**Computed values for crystals that contain copper: density and mean nearest-neighbour distance**

The following table gives calculated values for 15 crystals that contain copper: the density and mean nearest-neighbour distance, obtained with PBEsol in Quantum ESPRESSO. The mean atomic mass is not a result of the calculations. It follows directly from the chemical formula. Calculations of this kind do not show whether all of these crystals can be made, and some of them exist only on paper.

\begin{tabular}{lrrrr}
\hline
crystal & structure & density (g/cm³) & mean atomic mass (u) & mean nearest-neighbour distance (Å) \\
\hline
InCuAu2 & Pmmm & 14.4 & 143.1 & 2.8333 \\
Na2LiCuTe2 & P-6m2 & 4.3 & 61.9 & 2.8207 \\
Mg3Cu2Ag3 & C222 & 6.8 & 65.5 & 2.7274 \\
Cu3Ge & Pmmn & 8.9 & 65.8 & 2.5633 \\
RbTiCuP2 & P-4m2 & 3.5 & 51.8 & 2.5442 \\
Cu4I3Br & P-43m & 5.9 & 89.3 & 2.4992 \\
Al2NiCu & Imm2 & 5.8 & 44.1 & 2.4787 \\
Al7Co4CuRh2 & Amm2 & 6.8 & 49.6 & 2.4657 \\
TiCoCu2 & P4mm & 8.0 & 58.5 & 2.4478 \\
MgCu2GeSe4 & I-4 & 5.0 & 67.5 & 2.4065 \\
La2Cu2PbO6 & I4/mmm & 8.0 & 64.4 & 2.1231 \\
Sc2CuAgO4 & P2/m & 5.2 & 40.7 & 1.9667 \\
Na3Cu5O4 & Cm & 4.6 & 37.6 & 1.9387 \\
ScCuW2O8 & P2 & 7.4 & 50.3 & 1.8962 \\
MgCuNF & P3m1 & 3.8 & 30.2 & 1.8680 \\
\hline
\end{tabular}

There is a general trend in the table. When the mean nearest-neighbour distance is larger, the mean atomic mass is in most cases higher as well. Not every pair follows the tendency. RbTiCuP2 has the larger mean nearest-neighbour distance (2.5442 Å, compared with 2.4065 Å for MgCu2GeSe4), yet its mean atomic mass is lower (51.8 u, compared with 67.5 u). The largest mean nearest-neighbour distance belongs to InCuAu2, at 2.8333 Å. The smallest mean nearest-neighbour distance belongs to MgCuNF, at 1.8680 Å.